# Computed values for point defects in crystals that contain gallium: distance to the site's neighbours and density of states near the Fermi level

Below, the distance to the site's neighbours and density of states near the Fermi level of 10 point defects in crystals that contain gallium are shown. These values were obtained from PBE calculations in VASP.

| crystal | crystal structure | defect | mean distance to neighbours (Å) | DOS within 0.4 eV of the Fermi level (states/eV per atom) |
|---|---|---|---|---|
| Ga2PN | P3m1 | 12.5% Si | 1.79 | 0.129 |
| Ga5AsP2N2 | R3m | 6.67% Mg | 1.98 | 0.105 |
| Ga2SbP | P3m1 | Si-doped, cell of 36 atoms | 2.40 | 0.097 |
| Ga2AsN | P3m1 | 25% Ge | 2.46 | 0.147 |
| SrZrGa4Pd4 | P4mm | Pt-doped, cell of 30 atoms | 2.59 | 0.593 |
| GaRu3 | P6_3/mmc | Si-doped, cell of 24 atoms | 2.66 | 1.308 |
| GaNi | CsCl type | Pb-doped, cell of 32 atoms | 2.68 | 0.483 |
| Ga3Sb2As | P3m1 | Mg-doped, cell of 24 atoms | 2.71 | 0.141 |
| Ga2InSb2As | P3m1 | Se-doped, cell of 24 atoms | 2.74 | 0.121 |
| MgGa2P2 | P6_3/mmc | 12.5% Y | 2.82 | 0.097 |

For these crystals, the distance to the site's neighbours cannot be told from the density of states near the Fermi level. No clear relation is found. If only the 4 crystals that contain phosphorus are taken, the mean density of states near the Fermi level is 0.107 states/eV per atom. For the others, the mean is 0.466 states/eV per atom.